Surface energy and mean nearest-neighbour distance of films that contain arsenic

We ran SevenNet-l3i5 calculations in SevenNet 0.13.0 for 10 films that contain arsenic, and the table gives their surface energy and mean nearest-neighbour distance.

| crystal | crystal structure | film | surface energy (J/m²) | mean nearest-neighbour distance (Å) |
|---|---|---|---|---|
| In2SbAs(11-20) | P3m1 | 9.1 Å | 0.293 | 2.73 |
| Ga2InSb2As(11-20) | P3m1 | 6.6 Å | 0.345 | 2.60 |
| GaIn2SbAs2(11-20) | P3m1 | 4.4 Å | 0.361 | 2.60 |
| AlGa2In2As5(11-20) | R3m | 8.4 Å | 0.469 | 2.51 |
| AlIn2As3(100) | I-4m2 | 10.5 Å | 0.494 | 2.57 |
| Al2Ga3As4P(11-20) | R3m | 8.1 Å | 0.625 | 2.43 |
| Al4GaAs5(11-20) | R3m | 8.1 Å | 0.639 | 2.46 |
| AlB2Sb2As(11-20) | P3m1 | 3.8 Å | 0.681 | 2.17 |
| Al3As2P(11-20) | P3m1 | 6.0 Å | 0.773 | 2.40 |
| FeAsSe(010) | P2_1/c | 11.6 Å | 0.869 | 2.33 |

The highest surface energy in the table belongs to FeAsSe(010), at 0.869 J/m². At the other end is In2SbAs(11-20), with 0.293 J/m². There is a tendency for the surface energy to be lower in crystals whose mean nearest-neighbour distance is larger. An exception appears with AlIn2As3(100) (mean nearest-neighbour distance 2.57 Å, surface energy 0.494 J/m²) and AlGa2In2As5(11-20) (mean nearest-neighbour distance 2.51 Å, surface energy 0.469 J/m²): the crystal with the larger mean nearest-neighbour distance, AlIn2As3(100), has the higher surface energy. Averaged over the 5 crystals that contain indium, the surface energy is 0.392 J/m², against 0.717 J/m² for the rest.